## Exercise: ionisation energy and band gap across films that contain selenium

Using VASP with LAK, ionisation energy and band gap were computed for 13 films that contain selenium, and these values make up the table below. Structural relaxation was not part of these runs: it had been done before with PBE.

```
crystal           crystal structure    film  ionisation energy (eV)  band gap (eV)
Pb6SeS5(100)                   C2/m   6.4 Å                   4.536            0.3
SnPb2Se2S(11-20)               P3m1   8.6 Å                   4.585            1.3
Ge2Sn2Te3Se(010)                 Cm  10.8 Å                   4.699            0.8
SnPbTeSe(11-20)                 R3m   8.9 Å                   4.732            1.1
Pb2SeS(11-20)                  R-3m   4.3 Å                   4.973            2.0
Ge3TeSeS(010)                    Cm   4.0 Å                   5.152            1.3
LaSbSe2O(100)                P4/nmm   8.1 Å                   5.221            1.1
MgSe(110)                 rock salt   7.8 Å                   5.461            2.0
InAgSe2(110)                  I-42d   4.4 Å                   6.133            2.2
BaSeO4(100)                    Pnma   9.2 Å                   6.159            4.3
Cd3Se2S(110)                 Cmc2_1  12.7 Å                   6.243            1.9
Mg4CdSe5(11-20)                 R3m   8.5 Å                   6.418            2.9
MgCdSeS(11-20)                  R3m   8.4 Å                   6.574            2.8
```

Of all entries, BaSeO4(100) shows the largest band gap (4.3 eV), while Pb6SeS5(100) shows the smallest (0.3 eV). Next, set band gap against ionisation energy. On the whole, the crystals with a larger band gap are those with a higher ionisation energy. Against the tendency, SnPb2Se2S(11-20) combines a larger band gap than SnPbTeSe(11-20) (1.3 eV against 1.1 eV) with an ionisation energy that is lower (4.585 eV against 4.732 eV). Another exception appears with Pb2SeS(11-20) and LaSbSe2O(100): Pb2SeS(11-20) has the larger band gap (2.0 eV against 1.1 eV), yet its ionisation energy is lower than that of LaSbSe2O(100) (4.973 eV against 5.221 eV). Averaged over the 3 crystals that contain tellurium, the band gap comes to 1.1 eV, compared with 2.1 eV for the rest.